### Computed change in volume per atom and distance to the site's neighbours of indium-doped crystals

The table below lists the change in volume per atom and distance to the site's neighbours of 10 indium-doped crystals, all calculated with PET-MAD-S 1.6+D3(BJ) in UPET.

```
crystal,crystal structure,defect,change in volume (%),mean distance to neighbours (Å)
AlAgO2,P6_3/mmc,"In-doped, cell of 32 atoms",4.176,2.0929
Ba2TiSnO6,Fm-3m,"In-doped, cell of 40 atoms",0.994,2.1449
MgAg2SnTe4,I-42m,"In-doped, cell of 40 atoms",0.650,2.8283
ZnCd3Te2Se2,P3m1,"In-doped, cell of 32 atoms",0.200,2.7777
Sn4Se5S3,Cm,"In-doped, cell of 24 atoms",-0.651,2.6817
GaAl3As4,P-43m,"In-doped, cell of 32 atoms",1.357,2.6030
WMoS4,P-6m2,"In-doped, cell of 24 atoms",3.179,2.5455
SiC,P6_3mc,"In-doped, cell of 32 atoms",3.477,2.1046
Si3Ge6SnPb2,P31m,"In-doped, cell of 36 atoms",-0.776,2.5701
Ga3AgAs2Se2,P-4m2,"In-doped, cell of 32 atoms",1.389,2.5947
```

The largest change in volume per atom in the table belongs to In-doped AlAgO2 (4.176 %), and the smallest to In-doped Si3Ge6SnPb2 (-0.776 %). Crystals with a larger distance to the site's neighbours mostly have a smaller change in volume per atom, although the trend is not strict. In-doped MgAg2SnTe4 and In-doped Si3Ge6SnPb2 break the pattern: In-doped MgAg2SnTe4 has the larger distance to the site's neighbours of the two (2.8283 Å versus 2.5701 Å), and still its change in volume per atom (0.650 %) is larger than that of In-doped Si3Ge6SnPb2 (-0.776 %). The same happens with In-doped Ga3AgAs2Se2 and In-doped Ba2TiSnO6: although the distance to the site's neighbours of In-doped Ga3AgAs2Se2 is larger (2.5947 Å compared with 2.1449 Å), the change in volume per atom of In-doped Ga3AgAs2Se2 is larger, at 1.389 % against 0.994 % for In-doped Ba2TiSnO6. A similar distance to the site's neighbours does not guarantee a similar change in volume per atom, as In-doped Si3Ge6SnPb2 and In-doped Ga3AgAs2Se2 show. Their distance to the site's neighbours values are 2.5701 Å and 2.5947 Å, but their change in volume per atom values are -0.776 % and 1.389 %.